# Crystals of space group Cm that contain oxygen: minimum direct gaps

The 6 crystals of space group Cm that contain oxygen in the table come with their minimum direct gaps. These are SCAN results from GPAW 26.7.0. The crystal structures were relaxed beforehand with r2SCAN. Note on the mass column: these values come from the formulas, not from the calculations.

```
crystal     minimum direct gap (eV)  mean atomic mass (u)
ScZn2Al3O8                    3.437                 27.48
CaMg2CdO4                     2.360                 33.14
In2SiGeO7                     3.094                 40.21
Zn2Al3GaO8                    2.862                 29.24
Zn2Al3InO8                    2.732                 32.47
Hf2Si2SO7                     4.161                 46.43
```

The minimum direct gap ranges from 2.360 eV for CaMg2CdO4 to 4.161 eV for Hf2Si2SO7. The table shows no clear link between mean atomic mass and minimum direct gap.